This section collects mean nearest-neighbour distance and ionisation energy for 12 films with (010) faces that contain sulfur. The values are results of PBE calculations carried out with GPAW.

| crystal | crystal structure | film | mean nearest-neighbour distance (Å) | ionisation energy (eV) |
|---|---|---|---|---|
| CuAsS(010) | Pnma | 5.7 Å | 2.222 | 4.949 |
| Ga2S3(010) | Cc | 6.6 Å | 2.283 | 6.111 |
| GaInS3(010) | Cm | 7.6 Å | 2.340 | 6.258 |
| Zn2CdSe2S(010) | Cm | 4.1 Å | 2.360 | 5.891 |
| Li2ScBiS4(010) | C2/m | 7.6 Å | 2.434 | 5.638 |
| AgBiS(010) | Pnma | 6.6 Å | 2.474 | 4.825 |
| Ge3TeSeS(010) | Cm | 6.0 Å | 2.484 | 5.017 |
| Ge2TeS(010) | Cm | 4.0 Å | 2.530 | 4.986 |
| GeSnTeS(010) | Cm | 4.2 Å | 2.613 | 4.860 |
| Ge5Te4S(010) | Cm | 6.2 Å | 2.613 | 4.971 |
| Pb5SeS4(010) | C2/m | 4.3 Å | 2.738 | 4.830 |
| Pb5Se2S3(010) | Immm | 9.2 Å | 2.942 | 4.496 |

There is a general tendency for the mean nearest-neighbour distance to be smaller in crystals whose ionisation energy is higher. Against this trend, Li2ScBiS4(010) has a higher ionisation energy than CuAsS(010) (5.638 eV versus 4.949 eV), and still the mean nearest-neighbour distance of Li2ScBiS4(010) is larger: 2.434 Å against 2.222 Å. The comparison of Ge5Te4S(010) with AgBiS(010) also runs against the tendency. Although the ionisation energy of Ge5Te4S(010) is higher (4.971 eV against 4.825 eV), its mean nearest-neighbour distance of 2.613 Å is larger than the 2.474 Å found for AgBiS(010).